## Crystals of three elements: formation energy, density and mean nearest-neighbour distance

What follows is a table of 7 crystals of three elements, each given with its formation energy, density and mean nearest-neighbour distance. None of these figures was measured: they come from calculations with LDA, carried out in SIESTA.

\begin{tabular}{lrrrr}
\hline
crystal & structure & formation energy (eV/atom) & density (g/cm³) & mean nearest-neighbour distance (Å) \\
\hline
Ca3PbO & Pm-3m & -1.89 & 5.4 & 2.5633 \\
TaSeO & Cmmm & -1.72 & 9.6 & 2.2040 \\
HfSnS4 & P-4m2 & -1.00 & 5.7 & 2.5019 \\
Zn2PF & P-6m2 & -0.88 & 4.7 & 2.2981 \\
LiGa2Ir & Heusler & -0.52 & 10.5 & 2.5932 \\
Bi7SbTe12 & R3m & -0.21 & 7.9 & 3.0726 \\
ZnGeSe & P3m1 & -0.01 & 6.3 & 2.6227 \\
\hline
\end{tabular}

A higher formation energy usually goes along with a larger mean nearest-neighbour distance, although the pattern is not strict. One departure from the rule concerns Zn2PF and Ca3PbO. Although Zn2PF has the higher formation energy (−0.88 eV/atom, compared with −1.89 eV/atom), its mean nearest-neighbour distance of 2.2981 Å is smaller than the 2.5633 Å of Ca3PbO. The formation energy ranges from −1.89 eV/atom for Ca3PbO to −0.01 eV/atom for ZnGeSe.